# Volume per atom and band gap in a set of crystals that contain barium

For 7 crystals that contain barium, I computed the volume per atom and band gap with VASP 6.6.1 at the optPBE-vdW level, and the results are collected in the following table.

| crystal | structure | volume per atom (Å³) | band gap (eV) |
|---|---|---|---|
| BaAl3Cu | I4mm | 22.439 | 0.000 |
| BaCuSn3 | I4mm | 27.956 | 0.000 |
| BaCuGe3 | I4mm | 22.084 | 0.000 |
| BaSnO3 | cubic perovskite | 14.648 | 0.433 |
| BaO2 | I4/mmm | 17.013 | 2.534 |
| BaZrO3 | cubic perovskite | 15.183 | 3.231 |
| Ba2ZrSnO6 | Fm-3m | 14.878 | 3.759 |

Although the volume per atom is almost equal for BaSnO3 (14.648 Å³) and Ba2ZrSnO6 (14.878 Å³), the band gap is 0.433 eV for BaSnO3 and 3.759 eV for Ba2ZrSnO6. As a tendency, the volume per atom and the band gap run in opposite directions: the crystals whose volume per atom is larger mostly have a band gap that is smaller.

Compared with BaSnO3, BaZrO3 has a larger volume per atom, 15.183 Å³ against 14.648 Å³. Its band gap, however, is larger: 3.231 eV for BaZrO3 and 0.433 eV for BaSnO3. The mean band gap is 2.489 eV for the 4 crystals that contain oxygen and 0.000 eV for the others.